Data brief on point defects in crystals that contain silicon: maximum gap near the Fermi level and defect formation energy

Below are the maximum gap near the Fermi level and defect formation energy of 10 point defects in crystals that contain silicon, each calculated with r2SCAN using the unnamed code.

```
crystal     crystal structure                                                                      defect  max. gap near the Fermi level (eV)  defect formation energy (eV)
Si2Ge3Sn                I-4m2  Sn-on-Si antisite, +1% biaxial strain in the (001) plane, cell of 54 atoms                               0.378                          0.07
K2SiF6                  Fm-3m                                                 K vacancy, cell of 35 atoms                               8.714                          7.88
SiGe                 wurtzite                                                Si vacancy, cell of 35 atoms                               0.210                          2.94
Hf2SiSnO8               I-4m2                                  Hf vacancy (4-fold site), cell of 23 atoms                               2.745                         18.51
SiS                         –                                         Si vacancy, sheet, cell of 47 atoms                               0.645                          1.92
Ge2SiN4                    Pm                                  Ge vacancy (site 1 of 4), cell of 41 atoms                               2.125                          9.17
Si2Ge3SnN8                 Pm                                   N vacancy (site 3 of 8), cell of 41 atoms                               0.985                          4.63
SiGeSnN4                   Pm                           Sn-on-Ge antisite (site 1 of 2), cell of 28 atoms                               1.832                          1.52
Si4Ge5Sn                I-4m2                                            F interstitial, cell of 31 atoms                               0.238                         -1.76
Si3Ge4Sn                I-42m                                           Ge interstitial, cell of 33 atoms                               0.283                          4.14
```

Crystals with a larger maximum gap near the Fermi level mostly have a higher defect formation energy as well, though not in every case. Compare the Sn-on-Si antisite in Si2Ge3Sn with the Si vacancy in SiGe: the Sn-on-Si antisite in Si2Ge3Sn has the larger maximum gap near the Fermi level (0.378 eV versus 0.210 eV), but a defect formation energy (0.07 eV) that is lower than that of the Si vacancy in SiGe (2.94 eV). Averaged over the 7 crystals that contain germanium, the maximum gap near the Fermi level is 0.864 eV, against 4.035 eV for the rest. The defects are neutral, and their energies are for atoms exchanged with the pure elements.